**Crystals that contain copper: formation energy, minimum optical phonon frequency and bulk modulus**

The table lists the formation energy, minimum optical phonon frequency and bulk modulus of 12 crystals that contain copper, calculated with PBEsol in VASP 6.6.1.

| crystal | structure | formation energy (eV/atom) | min. optical phonon at Γ (cm⁻¹) | bulk modulus (GPa) |
|---|---|---|---|---|
| CaCu2SnSe4 | I-42m | -0.612 | 34 | 54.93 |
| CuSe2 | Pnnm | -0.116 | 61 | 80.41 |
| NiCu2Ag | P-3m1 | 0.129 | 63 | 160.17 |
| Cu2As | P4/nmm | -0.002 | 68 | 127.05 |
| In4NiCu | P4/mmm | -0.099 | 72 | 82.82 |
| Al5Cu | I4/mcm | -0.031 | 102 | 87.83 |
| CoNiCu2 | Pmmm | 0.131 | 119 | 195.08 |
| LiCuBi | half-Heusler | -0.012 | 125 | 48.31 |
| BeCuS2 | P-4m2 | -0.611 | 152 | 94.28 |
| AlCu | NiAs type | -0.026 | 159 | 122.00 |
| Li2CuGe | F-43m | -0.336 | 162 | 67.66 |
| NiCu2 | Immm | 0.018 | 166 | 187.41 |

At 0.131 eV/atom, the formation energy of CoNiCu2 is the highest in the table. That of CaCu2SnSe4, at -0.612 eV/atom, is the lowest. Where the bulk modulus is higher, the formation energy is usually higher as well. One exception is BeCuS2. It has a higher bulk modulus than LiCuBi, 94.28 GPa against 48.31 GPa, but a lower formation energy, -0.611 eV/atom against -0.012 eV/atom. Averaged over the 4 crystals that contain nickel, the formation energy is 0.045 eV/atom, against -0.218 eV/atom for the rest.